# Mean nearest-neighbour distance and formation energy across a set of crystals that contain cobalt

Below, 11 crystals that contain cobalt are compared by their mean nearest-neighbour distance and formation energy, each calculated with r2SCAN as implemented in the unnamed plane-wave code.

| crystal | structure | mean nearest-neighbour distance (Å) | formation energy (eV/atom) |
|---|---|---|---|
| Mn2Fe4CoPt | P4/mmm | 2.507 | -0.0656 |
| CoMo2S4 | C2/m | 2.324 | -0.7364 |
| Ti3Al3Co2IrRu3 | Imm2 | 2.556 | -0.8620 |
| V6CoRh | Pm-3 | 2.382 | -0.2549 |
| CoMoSi4 | P4/mmm | 2.343 | -0.2428 |
| CoPtSiGe | P2_1/m | 2.347 | -0.4611 |
| Co2Ni2Si7Ge | Fmm2 | 2.300 | -0.3693 |
| Mn4Al4CoNi3Si4 | P-43m | 2.410 | -0.3464 |
| ThCoSn4 | Cmcm | 2.768 | -0.2039 |
| Co2PtRuSi8 | Pmm2 | 2.321 | -0.3909 |
| TiCo2Sn | Heusler | 2.623 | -0.3936 |

Within this table, the mean nearest-neighbour distance and the formation energy show no clear relation to each other.